**Calculated maximum shift of a host atom and defect formation energy of hydrogen interstitials**

The following table holds the maximum shift of a host atom and defect formation energy of 8 hydrogen interstitials. All values come from calculations with PBE in VASP 6.6.1.

| crystal | crystal structure | defect | max. shift of a host atom (Å) | defect formation energy (eV) |
|---|---|---|---|---|
| Ga2PN | R3m | H interstitial, cell of 29 atoms | 0.641 | 0.16 |
| Si7C | P-43m | H interstitial, cell of 33 atoms | 1.765 | 0.21 |
| LuGaFeO4 | R3m | H interstitial, cell of 29 atoms | 0.371 | 0.31 |
| SiSn3O8 | Cmmm | H interstitial, cell of 25 atoms | 0.313 | 0.66 |
| Al6P5N | P31m | H interstitial, cell of 37 atoms | 0.179 | 1.72 |
| MgCdSeS | R3m | H interstitial, cell of 29 atoms | 0.497 | 1.83 |
| K6Si2O7 | P2_1/c | H interstitial, cell of 31 atoms | 0.247 | 2.05 |
| ZrHfGe2O8 | I-4 | H interstitial, cell of 25 atoms | 0.270 | 2.43 |

Crystals with a larger maximum shift of a host atom mostly have a lower defect formation energy. A case that does not fit is the comparison of the H interstitial in MgCdSeS (maximum shift of a host atom 0.497 Å, defect formation energy 1.83 eV) with the H interstitial in SiSn3O8 (maximum shift of a host atom 0.313 Å, defect formation energy 0.66 eV), where the larger maximum shift of a host atom is accompanied by a higher defect formation energy. The largest value of the defect formation energy belongs to the H interstitial in ZrHfGe2O8 (2.43 eV) and the smallest to the H interstitial in Ga2PN (0.16 eV). We treat all defects as neutral and compute their energies for atoms exchanged with the pure elements.